Computed minimum direct gap and effective electron mass across crystals of space group Amm2

The minimum direct gap and effective electron mass of 10 crystals of space group Amm2 were computed in VASP 6.6.1 at the r2SCAN level and are listed here. The crystal structures were relaxed beforehand with PBE.

| crystal | minimum direct gap (eV) | electron mass (mₑ) |
|---|---|---|
| Zn3CdTe4 | 1.3 | 0.103 |
| Zn3CdSe4 | 1.4 | 0.111 |
| Zn3CdO4 | 0.6 | 0.125 |
| Zn3CdS4 | 2.1 | 0.180 |
| KScSn2O6 | 2.3 | 0.237 |
| Si14GeSn | 0.8 | 0.281 |
| GeSnO3 | 2.7 | 0.347 |
| GeSiO3 | 3.3 | 0.568 |
| ZrGeO3 | 3.4 | 0.581 |
| Zr3GeO8 | 3.1 | 0.763 |

The minimum direct gap and the effective electron mass mostly rise together across the table. The tendency fails for Zn3CdTe4 and Zn3CdO4. Although Zn3CdTe4 has the larger minimum direct gap, 1.3 eV against 0.6 eV, its effective electron mass of 0.103 mₑ is smaller than the 0.125 mₑ of Zn3CdO4.

Another case runs against the trend. Zn3CdSe4 has a larger minimum direct gap than Si14GeSn, 1.4 eV against 0.8 eV, but its effective electron mass of 0.111 mₑ is smaller than the 0.281 mₑ of Si14GeSn. Down the group, the effective electron mass goes up and down: Zn3CdO4 0.125 mₑ, Zn3CdS4 0.180 mₑ, Zn3CdSe4 0.111 mₑ, Zn3CdTe4 0.103 mₑ. Zr3GeO8 has the largest effective electron mass, 0.763 mₑ, while Zn3CdTe4 has the smallest, 0.103 mₑ.